# Calculated lattice parameter a and density of states near the Fermi level of crystals of space group Imm2 that contain nitrogen

This table gives calculated values of lattice parameter a and density of states near the Fermi level for 7 crystals of space group Imm2 that contain nitrogen. The calculations were done with LDA in Quantum ESPRESSO. Only the mean atomic mass column was not calculated in this way: it is taken from the formula.

| crystal | a (Å) | DOS within 0.2 eV of the Fermi level (states/eV per atom) | mean atomic mass (u) |
|---|---|---|---|
| Cr3MoN2 | 3.8196 | 0.724 | 46.66 |
| Ti3MoN2 | 4.1042 | 0.659 | 44.59 |
| Zr3MoN2 | 4.2593 | 0.550 | 66.27 |
| Hf3MoN2 | 4.2338 | 0.515 | 109.91 |
| Hf3VN4 | 3.0191 | 0.407 | 80.31 |
| Hf3MoN4 | 3.0162 | 0.336 | 85.93 |
| ZrHf3N4 | 3.1116 | 0.237 | 85.34 |

- Of the crystals in the table, Cr3MoN2 has the highest density of states near the Fermi level, at 0.724 states/eV per atom, and ZrHf3N4 has the lowest, at 0.237 states/eV per atom.
- Broadly speaking, where the mean atomic mass is higher, the density of states near the Fermi level is lower.
- Compared with ZrHf3N4, Hf3MoN2 has the higher mean atomic mass (109.91 u against 85.34 u), yet its density of states near the Fermi level of 0.515 states/eV per atom is higher than the 0.237 states/eV per atom of ZrHf3N4.